Table of minimum direct gaps for crystals that contain antimony

For 12 crystals that contain antimony, the table lists minimum direct gaps as calculated at the HSE06 level in VASP. All structures used here had first been relaxed with PBEsol. Note on the table: the mean atomic mass is taken from the formula and is not a calculated quantity.

| crystal | mean atomic mass (u) | minimum direct gap (eV) |
|---|---|---|
| Cs2Al2Sb2O7 (P-3m1) | 52 | 4.8 |
| OsSbS (P2_1/c) | 115 | 2.2 |
| Na3SbSe4 (I-43m) | 63 | 1.8 |
| Rb2TlSbCl6 (Fm-3m) | 71 | 1.8 |
| AlSb (wurtzite) | 74 | 1.7 |
| TiCdSb2S6 (R3) | 60 | 1.5 |
| BaCaLi2Sb2 (P-3m1) | 72 | 1.3 |
| FeSbI (Pmn2_1) | 102 | 1.2 |
| YPtSb (half-Heusler) | 135 | 1.0 |
| GaSbN2 (P3m1) | 55 | 0.9 |
| Al3Ga3SbAs5 (P3m1) | 66 | 0.7 |
| In2SbP (P-4m2) | 96 | 0.4 |

At the top end of minimum direct gap is Cs2Al2Sb2O7 with 4.8 eV. At the bottom end is In2SbP with 0.4 eV. The mean atomic mass and the minimum direct gap do not follow each other in any clear way here. Taking only the 3 crystals that contain aluminium, the mean minimum direct gap is 2.4 eV, compared with 1.3 eV for all other entries.